# Calculated electron affinity and minimum direct gap for films with (010) faces that contain oxygen

For 12 films with (010) faces that contain oxygen, the table gives the electron affinity and minimum direct gap as calculated with PBEsol in VASP. Structures come from an earlier relaxation with PBE.

```
crystal       crystal structure                    film  electron affinity (eV)  minimum direct gap (eV)
HfO2(010)                Pca2_1                  10.1 Å                    3.62                      3.6
GeSnO4(010)                Cmmm                  13.3 Å                    6.69                      0.8
SiGeO4(010)                Cmmm                  12.4 Å                    5.79                      2.1
TiO2(010)                  Pbca                  13.9 Å                    5.58                      2.2
HfSiO4(010)                Cmmm                   9.8 Å                    5.83                      1.0
SnSiO4(010)                   –  10 Å, O at the surface                    5.86                      1.2
MgWO4(010)                 P2/c                  17.3 Å                    3.68                      3.3
SiO2(010)                Pna2_1                   7.1 Å                    4.62                      3.5
MgV2O6(010)                C2/m                   3.5 Å                    5.01                      2.4
SnO2(010)                     –  12 Å, O at the surface                    6.43                      1.0
Li2PdO2(010)               Immm                   7.6 Å                    3.33                      1.2
ZnWO4(010)                 P2/c                  17.5 Å                    4.43                      2.8
```

The minimum direct gap ranges from 0.8 eV for GeSnO4(010) to 3.6 eV for HfO2(010). A larger electron affinity tends to go with a smaller minimum direct gap. One exception is SiO2(010) compared with Li2PdO2(010): a larger electron affinity (4.62 eV against 3.33 eV), but a larger minimum direct gap (3.5 eV against 1.2 eV).